Table of density of states near the Fermi level and work function for films with (0001) faces

The table below lists the density of states near the Fermi level and work function of 13 films with (0001) faces. All values were calculated with PBE in CP2K.

| crystal | crystal structure | film | DOS within 0.2 eV of the Fermi level (states/eV per atom) | work function (eV) |
|---|---|---|---|---|
| Cu5Au2(0001) | – | 15 Å, Au at the surface | 0.310 | 5.1 |
| Ta3Nb2Si10(0001) | – | 11 Å, Nb at the surface | 0.709 | 4.2 |
| Zr(0001) | P6/mmm | 11.5 Å | 1.204 | 3.4 |
| Hf3Sb(0001) | P6_3/mmc | 5.1 Å | 1.089 | 4.2 |
| Hf(0001) | hcp | 12.6 Å | 1.160 | 4.6 |
| TaSi2(0001) | P6_222 | 11.0 Å | 0.728 | 4.4 |
| Ti2Ta3Si10(0001) | – | 11 Å, Ti at the surface | 0.745 | 4.0 |
| Cu5Pd2(0001) | – | 15 Å, Pd at the surface | 0.379 | 5.2 |
| Rh(0001) | hcp | 17.5 Å | 1.899 | 5.3 |
| Cu5Ag2(0001) | – | 15 Å, Ag at the surface | 0.305 | 4.7 |
| Ag(0001) | – | 14 Å, Ag at the surface | 0.303 | 4.4 |
| FeCoPt(0001) | – | 12 Å, Pt at the surface | 0.726 | 5.3 |
| Zn3Cu(0001) | P6_3/mmc | 8.6 Å | 0.260 | 4.4 |

In this table, the density of states near the Fermi level and the work function show no clear relation to each other.